Below you will find 8 crystals of space group P-3m1. Their shear modulus, bulk modulus, elastic constant C44 and band gap were calculated with r2SCAN, and VASP was the program used.

| crystal | shear modulus (GPa) | bulk modulus (GPa) | C44 (GPa) | band gap (eV) |
|---|---|---|---|---|
| CdPb2Te3 | 18.1 | 45.7 | 20.63 | 0.34 |
| MgCdS2 | 30.0 | 80.6 | 18.48 | 1.88 |
| SrCd2P2 | 37.5 | 59.8 | 33.73 | 1.22 |
| CaMg2As2 | 40.9 | 55.1 | 43.44 | 1.67 |
| SrMg2P2 | 45.2 | 58.8 | 49.35 | 1.80 |
| Ta2NbP3 | 91.7 | 183.3 | 136.60 | 0.00 |
| ZrTaC2 | 206.6 | 283.0 | 225.06 | 0.00 |
| Ta2NbC3 | 224.5 | 328.8 | 255.13 | 0.00 |

As a general pattern, the band gap tends to be smaller where the elastic constant C44 is higher. Some crystals may not follow it. Exceptions do occur, such as SrMg2P2 compared with CdPb2Te3. With 49.35 GPa against 20.63 GPa, SrMg2P2 has the higher elastic constant C44, but its band gap (1.80 eV) is larger than that of CdPb2Te3 (0.34 eV). Of the crystals listed, 3 contain magnesium. Their mean band gap is 1.78 eV, while the others have a mean of 0.31 eV.